Computed effective electron mass, minimum direct gap and effective hole mass for a set of crystals that contain phosphorus

For 8 crystals that contain phosphorus, the effective electron mass, minimum direct gap and effective hole mass were determined by calculation. The method was SCAN and the code was GPAW 26.7.0. Prior to these calculations, all structures were relaxed using PBE.

```
crystal    structure  electron mass (mₑ)  minimum direct gap (eV)  hole mass (mₑ)
AlGa2AsP2       P3m1                0.12                      1.5             0.2
AlIn5P6         P3m1                0.08                      1.1             0.2
Ga8As7P           Cm                0.03                      0.6             0.1
AlGa2SbP2      I-4m2                0.10                      0.7             0.2
Al2AsP           R3m                0.32                      2.6             0.3
Ga4AsP3           Cm                0.11                      1.6             0.2
Al3SbAsP        P3m1                0.34                      1.0             0.3
SrMg2P2        P-3m1                0.40                      2.7             0.4
```

On the whole, the data show a positive tendency, with a larger effective electron mass mostly found alongside a larger effective hole mass. The effective electron mass is largest for SrMg2P2, at 0.40 mₑ, and smallest for Ga8As7P, at 0.03 mₑ. A mean effective electron mass of 0.09 mₑ is obtained for the 4 crystals that contain gallium, as opposed to 0.29 mₑ for the rest of the set.